Table entries give the effective hole mass, minimum direct gap and effective electron mass for 14 crystals of space group C2/m. These values come from LAK calculations carried out in VASP 6.6.1. Before these calculations, all structures were relaxed with r2SCAN.

```
crystal     hole mass (mₑ)  minimum direct gap (eV)  electron mass (mₑ)
In2CoAg3O6            0.99                      1.7                0.42
HfSnPb2O6             1.09                      3.1                0.34
TlAg3Se2              0.43                      1.0                0.39
Al4GeO8               4.85                      5.1                0.43
Nb8Ag2O21             2.65                      2.1                1.74
K4AgAuBi2             1.25                      1.3                0.22
MoPb2O5               2.01                      3.3                1.04
Sc2AlN3               0.43                      1.2                0.37
TiO2                  3.75                      3.6                2.19
HfCd2SnO6             2.05                      2.7                0.29
ZrHfTi2O8             1.98                      2.7                1.01
ZrO2                  4.12                      5.3                2.33
LiGaSiO4              1.70                      4.6                0.43
LaTaPb2O6             0.91                      2.6                0.39
```

The minimum direct gap ranges from 1.0 eV for TlAg3Se2 to 5.3 eV for ZrO2. A larger minimum direct gap usually goes together with a larger effective hole mass in this table. The tendency does not hold for HfSnPb2O6 and Nb8Ag2O21: HfSnPb2O6 has the larger minimum direct gap, 3.1 eV against 2.1 eV, but a smaller effective hole mass, 1.09 mₑ against 2.65 mₑ. Among the 11 entries that contain oxygen, the mean minimum direct gap is 3.3 eV. Among the other entries, it is 1.2 eV.

These calculations say nothing about whether every crystal listed can be made. Some of the crystals exist only on paper.